A survey of films with (111) faces by calculated maximum atomic spin moment and density of states near the Fermi level

For 9 films with (111) faces, the maximum atomic spin moment and density of states near the Fermi level listed here were calculated with LDA (VWN), using FLEUR MaX-R8.1. Structural relaxation preceded these calculations and was done with PBE.

\begin{tabular}{lrrrr}
\hline
crystal & crystal structure & film & max. spin moment of an atom (μB) & DOS within 0.2 eV of the Fermi level (states/eV per atom) \\
\hline
Co(111) & – & 14 Å, Co at the surface & 1.75 & 1.151 \\
VPt3(111) & Cu3Au type & 4.5 Å & 0.00 & 0.995 \\
Ni(111) & fcc & 4.1 Å & 0.73 & 2.102 \\
FePd3(111) & Cu3Au type & 9.0 Å & 3.28 & 0.944 \\
CoPd3(111) & Cu3Au type & 4.5 Å & 2.18 & 1.643 \\
Co5Pt2(111) & – & 14 Å, Pt at the surface & 1.81 & 1.093 \\
Fe(111) & bcc & 12.2 Å & 2.74 & 1.238 \\
VAg3(111) & Cu3Au type & 9.5 Å & 2.77 & 1.015 \\
MnPt3(111) & Cu3Au type & 6.8 Å & 3.97 & 1.167 \\
\hline
\end{tabular}

Within this set, knowing the density of states near the Fermi level gives no clear indication of the maximum atomic spin moment. For Co(111) and MnPt3(111), the density of states near the Fermi level is close (1.151 states/eV per atom and 1.167 states/eV per atom), whereas the maximum atomic spin moment is not (1.75 μB and 3.97 μB).